### Calculated band gap, formation energy and mean nearest-neighbour distance for crystals of space group R-3m

We calculated the band gap, formation energy and mean nearest-neighbour distance of 11 crystals of space group R-3m with PBE, using Quantum ESPRESSO. The results are summarized in the table.

```
crystal      band gap (eV)  formation energy (eV/atom)  mean nearest-neighbour distance (Å)
LiYF4                 6.82                       -3.61                                 2.25
La4HfTi3O14           2.96                       -3.36                                 2.09
LaAuO2                2.64                       -2.20                                 2.13
Pb4SeS3               0.48                       -0.56                                 3.02
Sn2Se3S               0.33                       -0.34                                 2.70
Sc7InN8               0.25                       -1.63                                 2.26
Zr4HfS10              0.00                       -1.28                                 2.70
Ti4MoC5               0.00                       -0.74                                 2.16
AlAgTe2               0.00                       -0.21                                 2.89
ZrHf6C7               0.00                       -0.98                                 2.33
CoPd3Si8              0.00                       -0.25                                 2.41
```

On the whole, the band gap and the formation energy move in opposite directions: a larger band gap mostly goes with a lower formation energy. One exception is Sn2Se3S. Its band gap of 0.33 eV is larger than the 0.00 eV of Zr4HfS10, but its formation energy, -0.34 eV/atom, is higher than that of Zr4HfS10, -1.28 eV/atom.

The band gaps here come from PBE, which usually underestimates them compared with measurement.